### Results for crystals of 5 elements: band gap and mean nearest-neighbour distance

We calculated band gap and mean nearest-neighbour distance for 15 crystals of 5 elements. The method was PBEsol and the program was VASP. The results are collected in the table below.

| crystal | structure | band gap (eV) | mean nearest-neighbour distance (Å) |
|---|---|---|---|
| Mg8Hg4Te7Se4S | P3m1 | 0.30 | 2.649 |
| CdAg2SnTe2Se2 | Fmm2 | 0.00 | 2.645 |
| HfTiWMoSi4 | Pmm2 | 0.00 | 2.605 |
| Al2GaIn2Sb3As2 | Pm | 0.00 | 2.597 |
| Co2Pt3Ru2Si2Ge2 | P3m1 | 0.00 | 2.433 |
| Ga2AgAsSeS | C222_1 | 0.00 | 2.392 |
| BaSrTa2N2O4 | I-42m | 0.39 | 2.174 |
| BaCaMgTeO6 | F-43m | 2.40 | 2.117 |
| Si4Ge3SnPbC3 | Cm | 0.00 | 2.081 |
| Ta2Nb2VMoN6 | P-6 | 0.00 | 2.052 |
| YAl2CNO | R-3m | 0.26 | 1.994 |
| Ba3NbGa3Si2O14 | P321 | 3.53 | 1.861 |
| La2C2BrN4Cl | P-1 | 3.28 | 1.853 |
| SnH5CI3N2 | Amm2 | 0.46 | 1.699 |
| CaMgSiCO6 | R3 | 4.07 | 1.584 |

For the mean nearest-neighbour distance, the two ends of the range are Mg8Hg4Te7Se4S and CaMgSiCO6. Mg8Hg4Te7Se4S sits at the top with 2.649 Å, and CaMgSiCO6 sits at the bottom with 1.584 Å. Compare the columns for mean nearest-neighbour distance and band gap. Where the mean nearest-neighbour distance is larger, the band gap is mostly smaller. Not every pair fits. Compare Mg8Hg4Te7Se4S (mean nearest-neighbour distance 2.649 Å, band gap 0.30 eV) with Ga2AgAsSeS (mean nearest-neighbour distance 2.392 Å, band gap 0.00 eV). The mean nearest-neighbour distance is larger for Mg8Hg4Te7Se4S, and yet the band gap is larger. BaCaMgTeO6 has a mean nearest-neighbour distance of 2.117 Å and Si4Ge3SnPbC3 one of 2.081 Å, so the two are nearly equal in this respect. Their band gap tells a different story: 2.40 eV for BaCaMgTeO6, 0.00 eV for Si4Ge3SnPbC3.